# Calculated densities of states near the Fermi level of crystals of space group P4/nmm

For 13 crystals of space group P4/nmm, the densities of states near the Fermi level were calculated with LDA in FLEUR MaX-R8.1. The results follow. The geometries come from an earlier relaxation with PBE. The column of mean atomic mass derives from composition alone.

```
crystal  mean atomic mass (u)  DOS within 0.2 eV of the Fermi level (states/eV per atom)
LaMnSbO                    83                                                      0.838
FeSbAsS                    71                                                      0.760
MnGaGe                     66                                                      0.717
TaRe                      184                                                      0.670
ZrCoP2                     53                                                      0.643
TaW                       182                                                      0.620
TiCu                       56                                                      0.618
YPt2Si2                   107                                                      0.498
PdSiGe                     69                                                      0.462
YMnAs2                     73                                                      0.456
YAuAs2                    109                                                      0.328
YAgAs2                     87                                                      0.288
MgCuAs                     54                                                      0.076
```

The data give no clear trend of density of states near the Fermi level with mean atomic mass. ZrCoP2 and MgCuAs are close in mean atomic mass, at 53 u and 54 u, yet well apart in density of states near the Fermi level, at 0.643 states/eV per atom and 0.076 states/eV per atom.

Averaged over the 5 crystals that contain arsenic, the density of states near the Fermi level is 0.382 states/eV per atom. The remaining crystals average 0.633 states/eV per atom. The density of states near the Fermi level ranges from 0.076 states/eV per atom for MgCuAs to 0.838 states/eV per atom for LaMnSbO.